The table lists the densities of states near the Fermi level of 9 crystals that contain palladium, calculated with LDA in Quantum ESPRESSO 7.5. The calculations used crystal structures that had been relaxed with r2SCAN. Mean atomic masses were computed from the formula of each crystal and are not results of the calculations.

```
crystal	structure	mean atomic mass (u)	DOS within 0.2 eV of the Fermi level (states/eV per atom)
NbPd2	Immm	102	0.6
BaPdSe3	P6_3/mmc	96	0.3
Au3Pd3Sn2	Pmm2	143	0.4
PdPt5SiGe2	Amm2	139	0.2
PdTe	wurtzite	117	0.9
TiPdGe	P-62m	76	0.6
TiPdSiGe	Pmn2_1	64	0.4
Sr2PdSe3	Immm	86	0.5
CoPdSi2	P2_1	55	0.4
```

Sorting the crystals by density of states near the Fermi level does not produce any clear ordering in mean atomic mass.